### Density of states near the Fermi level and energy above the bulk computed for sheets that contain aluminium

For 9 sheets that contain aluminium we compute the density of states near the Fermi level and energy above the bulk with PBE+D3(BJ), using GPAW, and collect the results in the table below.

| crystal | form | DOS within 0.2 eV of the Fermi level (states/eV per atom) | energy above the bulk (J/m²) |
|---|---|---|---|
| AlCuAsI | single layer | 0.6 | 0.60 |
| VAlTe4 | 2 layers | 0.6 | 0.58 |
| VAlTe2Se2 | single layer | 0.5 | 0.51 |
| AlIn3Bi2Sb2 | single layer | 0.4 | 0.76 |
| Al2GePbI2 | single layer | 0.3 | 0.32 |
| AlInTe3 | 2 layers | 0.2 | 0.35 |
| AlInTeSe2 | 2 layers | 0.1 | 0.33 |
| Al2SbAs | 2 layers | 0.1 | 0.45 |
| Al2In2Te3Se3 | 2 layers | 0.1 | 0.33 |

As a rule, though not without exception, the crystals with the higher energy above the bulk also show the higher density of states near the Fermi level. Al2SbAs and Al2GePbI2 depart from the trend. With an energy above the bulk of 0.45 J/m², Al2SbAs exceeds Al2GePbI2 (0.32 J/m²), yet the density of states near the Fermi level of Al2SbAs, 0.1 states/eV per atom, is lower than that of Al2GePbI2, 0.3 states/eV per atom. For the 4 crystals that contain indium, the density of states near the Fermi level averages 0.2 states/eV per atom. The remaining crystals average 0.4 states/eV per atom.